## Calculated maximum atomic spin moment and distance to the site's neighbours across barium-doped crystals that contain oxygen

For 6 barium-doped crystals that contain oxygen, the table gives the maximum atomic spin moment and distance to the site's neighbours that the unnamed code yields at the PBEsol level.

```
crystal    crystal structure                      defect  max. spin moment of an atom (μB)  mean distance to neighbours (Å)
HfSiO4              I4_1/amd  Ba-doped, cell of 48 atoms                              0.16                            2.465
KPd2O3                  R-3m  Ba-doped, cell of 48 atoms                              0.20                            2.660
LaTaO4                Cmc2_1  Ba-doped, cell of 24 atoms                              0.25                            2.775
Y2O3                   P-3m1  Ba-doped, cell of 45 atoms                              0.08                            2.601
LiLa2FeO6                R-3  Ba-doped, cell of 40 atoms                              2.21                            2.722
YTaO4                   C2/c  Ba-doped, cell of 24 atoms                              0.19                            2.575
```

Of all entries, Ba-doped LaTaO4 has the largest distance to the site's neighbours, at 2.775 Å, and Ba-doped HfSiO4 has the smallest, at 2.465 Å. Crystals with a larger distance to the site's neighbours mostly have a larger maximum atomic spin moment as well. One exception involves Ba-doped LaTaO4 and Ba-doped LiLa2FeO6. The distance to the site's neighbours of Ba-doped LaTaO4 is larger (2.775 Å against 2.722 Å), but its maximum atomic spin moment is smaller (0.25 μB against 2.21 μB).